Calculated electron affinity and minimum direct gap of films with (11-20) faces

The following table gives the electron affinity and minimum direct gap of 13 films with (11-20) faces, as calculated in GPAW with HSE06@PBE. The structures used here come from an earlier relaxation with r2SCAN.

| crystal | crystal structure | film | electron affinity (eV) | minimum direct gap (eV) |
|---|---|---|---|---|
| HfSiC2(11-20) | P3m1 | 5.0 Å | 2.84 | 1.3 |
| Tl3AsSe3(11-20) | R3m | 14.7 Å | 3.44 | 1.5 |
| Al2SbP(11-20) | P3m1 | 10.2 Å | 3.69 | 1.9 |
| MgGeN2(11-20) | R3m | 9.6 Å | 3.83 | 1.9 |
| Al2InAs3(11-20) | P3m1 | 8.2 Å | 3.75 | 2.1 |
| InAlN2(11-20) | R3m | 6.6 Å | 4.06 | 2.2 |
| Cd2TeSe(11-20) | P3m1 | 6.7 Å | 3.70 | 2.4 |
| ZnHgS2(11-20) | R3m | 5.9 Å | 4.02 | 2.5 |
| MgCdTe2(11-20) | R3m | 6.9 Å | 3.33 | 2.6 |
| AlP(11-20) | wurtzite | 15.4 Å | 3.48 | 2.7 |
| NaTaN2(11-20) | R-3m | 6.2 Å | 1.94 | 2.7 |
| YTeCl(11-20) | P6_3mc | 8.5 Å | 3.01 | 2.9 |
| AlInO3(11-20) | R3m | 11.4 Å | 4.40 | 3.3 |

Knowing the electron affinity of a crystal in this table says little about its minimum direct gap. Although Tl3AsSe3(11-20) and AlP(11-20) share almost the same electron affinity (3.44 eV against 3.48 eV), the minimum direct gap of Tl3AsSe3(11-20) is 1.5 eV and that of AlP(11-20) is 2.7 eV. The minimum direct gap ranges from 1.3 eV for HfSiC2(11-20) to 3.3 eV for AlInO3(11-20).